## Crystals that contain oxygen: calculated effective electron mass and band gap

Listed below are 8 crystals that contain oxygen together with their effective electron mass and band gap. These values were obtained from calculations with mBJ performed in VASP. The calculations used structures that had previously been relaxed with LDA. Values of the mean atomic mass were taken from the chemical formula and did not come from the calculations.

| crystal | structure | electron mass (mₑ) | band gap (eV) | mean atomic mass (u) |
|---|---|---|---|---|
| GeO2 | P3_221 | 0.515 | 5.8 | 34.88 |
| LuAlO3 | R32 | 0.510 | 6.2 | 49.99 |
| CaCdSi2O6 | C2/c | 0.503 | 5.9 | 30.47 |
| Al2GaInO6 | R3 | 0.390 | 5.3 | 33.45 |
| MgZn2O3 | Imm2 | 0.383 | 3.3 | 33.84 |
| Zn2AlGa2InO8 | Pm | 0.354 | 3.2 | 38.57 |
| TaAlGe2O6 | Fm-3m | 0.333 | 2.9 | 44.92 |
| SiGeSn2O8 | C2/m | 0.311 | 3.4 | 38.84 |

The effective electron mass and the band gap tended to rise together: where the effective electron mass was larger, the band gap was usually larger as well. A comparison of Zn2AlGa2InO8 and SiGeSn2O8 gave a contrary result: Zn2AlGa2InO8 had a larger effective electron mass (0.354 mₑ, against 0.311 mₑ for SiGeSn2O8), but its band gap was smaller (3.2 eV, against 3.4 eV). The crystals Al2GaInO6 and MgZn2O3 had nearly the same effective electron mass (0.390 mₑ and 0.383 mₑ) but clearly different values of band gap (5.3 eV and 3.3 eV).